Density and volume per atom in crystals that contain hafnium

The following table contains the density and volume per atom of 13 crystals that contain hafnium. None of the values are measured. They were obtained from calculations with PET-OMat-S in UPET. The mean atomic mass is derived from the composition given by the formula, not from any calculation.

<table>
<tr><th>crystal</th><th>structure</th><th>density (g/cm³)</th><th>mean atomic mass (u)</th><th>volume per atom (Å³)</th></tr>
<tr><td>SrHfBi4Sb2</td><td>P-4m2</td><td>9.375</td><td>168.2</td><td>29.793</td></tr>
<tr><td>Hf2Ni</td><td>I4/mcm</td><td>12.893</td><td>138.6</td><td>17.846</td></tr>
<tr><td>ZrHf3O8</td><td>P2/m</td><td>8.164</td><td>62.9</td><td>12.792</td></tr>
<tr><td>Hf2Si3Ge</td><td>C2</td><td>8.527</td><td>85.6</td><td>16.678</td></tr>
<tr><td>ZrHfCu2</td><td>Pmma</td><td>9.546</td><td>99.2</td><td>17.256</td></tr>
<tr><td>HfO2</td><td>P4_2/mnm</td><td>9.177</td><td>70.2</td><td>12.696</td></tr>
<tr><td>Na2HfWO6</td><td>C2</td><td>5.914</td><td>50.4</td><td>14.160</td></tr>
<tr><td>HfTi</td><td>C2</td><td>9.414</td><td>113.2</td><td>19.964</td></tr>
<tr><td>Hf4CN3</td><td>Pm-3m</td><td>13.418</td><td>96.0</td><td>11.881</td></tr>
<tr><td>HfMoN2O2</td><td>C2/m</td><td>6.563</td><td>55.7</td><td>14.104</td></tr>
<tr><td>HfSn3O8</td><td>C2/m</td><td>7.245</td><td>55.2</td><td>12.656</td></tr>
<tr><td>HfNbRu4Si4</td><td>P4/mmm</td><td>8.536</td><td>78.8</td><td>15.330</td></tr>
<tr><td>Sr2HfRuO6</td><td>I4/m</td><td>6.957</td><td>55.1</td><td>13.147</td></tr>
</table>

- In general, the density is higher where the mean atomic mass is higher, with some exceptions.
- Not every pair follows this rule. With 168.2 u against 96.0 u, SrHfBi4Sb2 has a higher mean atomic mass than Hf4CN3, but its density is lower: 9.375 g/cm³ compared with 13.418 g/cm³.
- The atoms of SrHfBi4Sb2 occupy more room than those of Hf4CN3, at 29.793 Å³ against 11.881 Å³ per atom. This is why SrHfBi4Sb2 is less dense even though its atoms are heavier.
- Of the crystals listed, 6 contain oxygen. Their mean density is 7.337 g/cm³, while the mean for all others is 10.244 g/cm³.
- The highest density in the table belongs to Hf4CN3 (13.418 g/cm³), while Na2HfWO6 has the lowest (5.914 g/cm³).